# Table of densities for crystals of space group Fm-3m

The table lists densities for 20 crystals of space group Fm-3m, calculated with PBE in VASP 6.6.1. Mean atomic masses follow from the formulas, not from the calculations.

\begin{tabular}{lrr}
\hline
crystal & density (g/cm³) & mean atomic mass (u) \\
\hline
Pt6IrGe & 19.3 & 179 \\
Pt3Br & 16.2 & 166 \\
Pb3O & 10.8 & 159 \\
W3Ge & 16.4 & 156 \\
PtSb3 & 9.9 & 140 \\
PtRu3 & 14.1 & 125 \\
PdSb3 & 8.2 & 118 \\
RuSn3 & 8.7 & 114 \\
AsSe3 & 6.4 & 78 \\
As & 5.5 & 75 \\
Y3N & 5.0 & 70 \\
K3Eu & 1.7 & 67 \\
Ge3N & 6.3 & 58 \\
Ga3C & 5.9 & 55 \\
Rb2TlNiF6 & 5.1 & 55 \\
Cu3O & 7.7 & 52 \\
Ga2PtF6 & 6.0 & 50 \\
VRu2Si6 & 5.4 & 47 \\
ZnS7 & 3.6 & 36 \\
Si6B & 3.1 & 26 \\
\hline
\end{tabular}

Of all entries, Pt6IrGe has the highest density and K3Eu the lowest density, at 19.3 g/cm³ and 1.7 g/cm³. On the whole, the density is higher where the mean atomic mass is higher. As is an exception: its mean atomic mass is higher than that of Cu3O (75 u against 52 u), yet its density is lower (5.5 g/cm³ against 7.7 g/cm³). Despite heavier atoms, As is less dense than Cu3O. Each atom of As takes up 22.8 Å³, each of Cu3O 11.2 Å³, and this explains the difference.